For this exercise I calculated the elastic constant C11 and volume per atom of 6 crystals that contain magnesium with BEEF-vdW, running VASP, and collected the results in the table below. Only the mean atomic mass is not a calculated result here. The formula determines it.

```
crystal	structure	mean atomic mass (u)	C11 (GPa)	volume per atom (Å³)
MgZn3C4N8	R-3m	23.78	131	11.2
MgHf3N4	Pm-3m	76.98	520	11.4
MgSn3C4N8	R-3m	33.78	84	15.4
MgSnPbS3	P3m1	74.40	88	23.8
Mg2Al2Te2S3	P-3m1	50.44	81	25.3
MgSnPbTe3	P3m1	122.17	64	32.6
```

Of all entries, MgHf3N4 has the highest elastic constant C11, at 520 GPa, and MgSnPbTe3 the lowest, at 64 GPa. A larger volume per atom tends to come with a lower elastic constant C11 here, although the pattern is not strict. There are exceptions, such as MgHf3N4 and MgZn3C4N8: MgHf3N4 has the larger volume per atom (11.4 Å³ against 11.2 Å³), yet its elastic constant C11 is higher (520 GPa against 131 GPa). The volume per atom of MgZn3C4N8 (11.2 Å³) is close to that of MgHf3N4 (11.4 Å³). Their elastic constants C11, 131 GPa and 520 GPa, differ clearly.